For 19 point defects in crystals that contain oxygen, the table gives the maximum gap near the Fermi level and maximum atomic spin moment, all calculated in GPAW at the PBE level. For the structures, we relied on a prior relaxation with PBEsol.

```json
[
  {"crystal": "AlGaO3", "crystal structure": "Cm", "defect": "Ga vacancy (4-fold site), cell of 29 atoms", "max. gap near the Fermi level (eV)": 2.9, "max. spin moment of an atom (μB)": 0.446},
  {"crystal": "BaZrO3", "crystal structure": "I4/mcm", "defect": "16.7% N", "max. gap near the Fermi level (eV)": 1.8, "max. spin moment of an atom (μB)": 0.272},
  {"crystal": "LiO", "crystal structure": "P-62m", "defect": "Cl-doped, cell of 36 atoms", "max. gap near the Fermi level (eV)": 2.1, "max. spin moment of an atom (μB)": 0.058},
  {"crystal": "ScAl2InO6", "crystal structure": "R3", "defect": "Sc vacancy, cell of 39 atoms", "max. gap near the Fermi level (eV)": 3.0, "max. spin moment of an atom (μB)": 0.272},
  {"crystal": "Li4GeO4", "crystal structure": "Cmcm", "defect": "Ge vacancy, cell of 35 atoms", "max. gap near the Fermi level (eV)": 3.4, "max. spin moment of an atom (μB)": 0.535},
  {"crystal": "GeO2", "crystal structure": "P3_121", "defect": "Ge vacancy, cell of 26 atoms", "max. gap near the Fermi level (eV)": 1.7, "max. spin moment of an atom (μB)": 0.614},
  {"crystal": "Al2O3", "crystal structure": "C2/m", "defect": "Al vacancy (6-fold site), cell of 29 atoms", "max. gap near the Fermi level (eV)": 4.8, "max. spin moment of an atom (μB)": 0.312},
  {"crystal": "Zn2GeO4", "crystal structure": "I-42d", "defect": "Zn vacancy, cell of 27 atoms", "max. gap near the Fermi level (eV)": 2.2, "max. spin moment of an atom (μB)": 0.155},
  {"crystal": "ZrO2", "crystal structure": "P2_1/c", "defect": "Zr vacancy, cell of 23 atoms", "max. gap near the Fermi level (eV)": 3.4, "max. spin moment of an atom (μB)": 0.433},
  {"crystal": "Al3GaO6", "crystal structure": "R3", "defect": "Zn-doped, cell of 40 atoms", "max. gap near the Fermi level (eV)": 4.6, "max. spin moment of an atom (μB)": 0.108},
  {"crystal": "Hf3TiO8", "crystal structure": "I-42m", "defect": "H interstitial, cell of 25 atoms", "max. gap near the Fermi level (eV)": 3.4, "max. spin moment of an atom (μB)": 0.473},
  {"crystal": "MgZn2O3", "crystal structure": "P-3m1", "defect": "Zn vacancy, +3% biaxial strain in the (0001) plane, cell of 23 atoms", "max. gap near the Fermi level (eV)": 2.0, "max. spin moment of an atom (μB)": 0.168},
  {"crystal": "LiTaO3", "crystal structure": "Cmcm", "defect": "8.33% F", "max. gap near the Fermi level (eV)": 3.6, "max. spin moment of an atom (μB)": 0.205},
  {"crystal": "Li3Al2GaO6", "crystal structure": "C2/m", "defect": "Li-on-Al antisite, cell of 36 atoms", "max. gap near the Fermi level (eV)": 5.1, "max. spin moment of an atom (μB)": 0.162},
  {"crystal": "Li2TaNbO6", "crystal structure": "R3", "defect": "Sn-doped, cell of 40 atoms", "max. gap near the Fermi level (eV)": 3.4, "max. spin moment of an atom (μB)": 0.063},
  {"crystal": "Ti3SiO8", "crystal structure": "P-4m2", "defect": "As-doped, cell of 24 atoms", "max. gap near the Fermi level (eV)": 1.3, "max. spin moment of an atom (μB)": 0.293},
  {"crystal": "HfTiO4", "crystal structure": "F-43m", "defect": "Ag-doped, cell of 24 atoms", "max. gap near the Fermi level (eV)": 3.6, "max. spin moment of an atom (μB)": 0.879},
  {"crystal": "B2O3", "crystal structure": "P3_121", "defect": "B interstitial, cell of 46 atoms", "max. gap near the Fermi level (eV)": 1.8, "max. spin moment of an atom (μB)": 0.105},
  {"crystal": "Li3ClO", "crystal structure": "Pm-3m", "defect": "Te-doped, cell of 40 atoms", "max. gap near the Fermi level (eV)": 3.9, "max. spin moment of an atom (μB)": 0.213}
]
```

The maximum gap near the Fermi level doesn't follow the maximum atomic spin moment in any obvious pattern across this table.